The table lists the net spin moment per atom and Drude plasma energy of 6 crystals that contain carbon, calculated with PBE in VASP 6.6.1.

```
crystal,structure,net moment per atom (μB),Drude plasma energy (eV)
AlFe3C,Pm-3m,0.62,2.3
Mn3InC,Pm-3m,1.20,2.4
MgCo3C,Pm-3m,0.21,2.7
TiVCN,P3m1,0.21,3.1
Mn3AlC,Pm-3m,0.78,3.4
TiCrCN,P4/mmm,0.59,4.5
```

The net spin moment per atom and the Drude plasma energy appear unrelated across these crystals.